Below are the effective hole masses of 17 crystals that contain germanium. These were computed, not measured. We used PBE as run in FLEUR MaX-R8.1. We did not relax the structures here. That had been done earlier with PBEsol. The mean atomic mass was not a result of the calculations. It followed from the formula.

```
crystal                hole mass (mₑ)  mean atomic mass (u)
MgZnGeO3 (P3m1)                 1.855                    35
ZrSi4GeN8 (F-43m)               1.662                    28
GeSnO3 (Amm2)                   1.570                    48
SiGe2SnO8 (Pmmm)                1.490                    35
Si2GeSnO8 (Pmmm)                1.422                    31
TiGe2SnO6 (P4/mmm)              1.357                    41
GeO2 (P4_2/mnm)                 1.244                    35
CaMgGe (half-Heusler)           1.052                    46
ZrNiGe (half-Heusler)           0.597                    74
GeTeO4 (Cmmm)                   0.555                    44
HfNiGe (half-Heusler)           0.534                   103
Si3Ge (P3m1)                    0.203                    39
SiGe (P-3m1)                    0.176                    50
SiGe (zinc blende)              0.150                    50
GeTe (R3m)                      0.126                   100
GePbC2 (P-4m2)                  0.122                    76
CsTlGe2Cl6 (P4/mmm)             0.061                    70
```

The largest effective hole mass belonged to MgZnGeO3. It came to 1.855 mₑ. The smallest belonged to CsTlGe2Cl6, at 0.061 mₑ. We saw a tendency in the table. Where the effective hole mass was larger, the mean atomic mass was mostly lower. An exception appeared with GeSnO3. Its effective hole mass of 1.570 mₑ exceeded the 1.244 mₑ of GeO2. Its mean atomic mass of 48 u was nonetheless higher than that of GeO2, which was 35 u. Among the crystals that contain oxygen, 7 in all, the effective hole mass averaged 1.356 mₑ. The remaining crystals averaged 0.468 mₑ.